Using the unnamed code at the HSEsol level, the minimum direct gaps were obtained for 14 crystals of three elements. They are listed below. All structures were first relaxed using LDA. The mean atomic mass is not a calculated result. It follows from the formula.

```json
[
  {"crystal": "Pb3TeS2", "structure": "I4/mmm", "mean atomic mass (u)": 135.55, "minimum direct gap (eV)": 0.327},
  {"crystal": "Ga3InSb4", "structure": "R3m", "mean atomic mass (u)": 101.38, "minimum direct gap (eV)": 0.540},
  {"crystal": "Al3InSb4", "structure": "R3m", "mean atomic mass (u)": 85.35, "minimum direct gap (eV)": 1.524},
  {"crystal": "GaAlAs2", "structure": "P-4m2", "mean atomic mass (u)": 61.64, "minimum direct gap (eV)": 2.015},
  {"crystal": "GaAlAs2", "structure": "P3m1", "mean atomic mass (u)": 61.64, "minimum direct gap (eV)": 1.646},
  {"crystal": "GaAlAs2", "structure": "Cm", "mean atomic mass (u)": 61.64, "minimum direct gap (eV)": 1.862},
  {"crystal": "BaTiO3", "structure": "Amm2", "mean atomic mass (u)": 46.64, "minimum direct gap (eV)": 3.706},
  {"crystal": "Sc2SeS2", "structure": "I-4m2", "mean atomic mass (u)": 46.60, "minimum direct gap (eV)": 1.302},
  {"crystal": "Sc2SeO2", "structure": "I-4m2", "mean atomic mass (u)": 40.18, "minimum direct gap (eV)": 1.812},
  {"crystal": "ZrGeO4", "structure": "I-4m2", "mean atomic mass (u)": 37.98, "minimum direct gap (eV)": 5.341},
  {"crystal": "TiSiO4", "structure": "P-6m2", "mean atomic mass (u)": 23.32, "minimum direct gap (eV)": 5.816},
  {"crystal": "Be5CdO6", "structure": "Cm", "mean atomic mass (u)": 21.12, "minimum direct gap (eV)": 4.185},
  {"crystal": "MgSiO3", "structure": "R-3", "mean atomic mass (u)": 20.08, "minimum direct gap (eV)": 8.448},
  {"crystal": "ZnBe5O6", "structure": "Cm", "mean atomic mass (u)": 17.20, "minimum direct gap (eV)": 6.511}
]
```

The minimum direct gap tends to fall as the mean atomic mass rises. The tendency does not hold for GaAlAs2 (P-4m2) and Sc2SeS2. Although GaAlAs2 (P-4m2) has the higher mean atomic mass of the two (61.64 u, 46.60 u), its minimum direct gap of 2.015 eV is larger than the 1.302 eV of Sc2SeS2. The largest minimum direct gap belongs to MgSiO3 (8.448 eV) and the smallest to Pb3TeS2 (0.327 eV).